We ran G0W0@PBE calculations in VASP on 16 crystals that contain copper, and what you see in the table are the resulting band gaps. Before these calculations, the crystal structures had already been relaxed with PBE. The mean atomic mass is set by the formula alone, and the calculations don't enter into it.

\begin{tabular}{lrrr}
\hline
crystal & structure & mean atomic mass (u) & band gap (eV) \\
\hline
BaCu2Se2 & I4/mmm & 84.47 & 0.88 \\
CuAgCl2 & P4/mmm & 60.58 & 1.10 \\
CuAgCl2 & P3m1 & 60.58 & 1.14 \\
InCuO2 & P6\_3/mmc & 52.59 & 1.31 \\
CuBiO2 & P3m1 & 76.13 & 1.41 \\
CuRhO2 & R-3m & 49.61 & 1.41 \\
CuInS2 & P6\_3/mmc & 60.62 & 1.52 \\
NaCuCl2 & P4/mmm & 39.36 & 1.57 \\
ScInCu2O4 & P-3m1 & 43.86 & 1.59 \\
Cu3AgSO & R3m & 57.76 & 1.79 \\
ScInCu2O4 & P2/m & 43.86 & 2.33 \\
AlCuO2 & P6\_3/mmc & 30.63 & 3.02 \\
CuScO2 & R-3m & 35.12 & 3.49 \\
CuScO2 & P6\_3/mmc & 35.12 & 3.53 \\
YCuO2 & P6\_3/mmc & 46.11 & 3.75 \\
Li5CuSO2 & P4/mmm & 18.03 & 3.83 \\
\hline
\end{tabular}

A crystal with a higher mean atomic mass here usually has a smaller band gap, though it isn't a strict rule. Against the trend, CuInS2 has a higher mean atomic mass than InCuO2, 60.62 u against 52.59 u, and a band gap that is larger, 1.52 eV against 1.31 eV. Likewise for YCuO2 and NaCuCl2: YCuO2 comes with the higher mean atomic mass (46.11 u versus 39.36 u), and still the band gap of YCuO2 is larger than that of NaCuCl2, 3.75 eV as opposed to 1.57 eV. For the band gap, the 11 crystals that contain oxygen give a mean of 2.50 eV, and all the others a mean of 1.24 eV. For band gap, the two ends are Li5CuSO2 at 3.83 eV and BaCu2Se2 at 0.88 eV.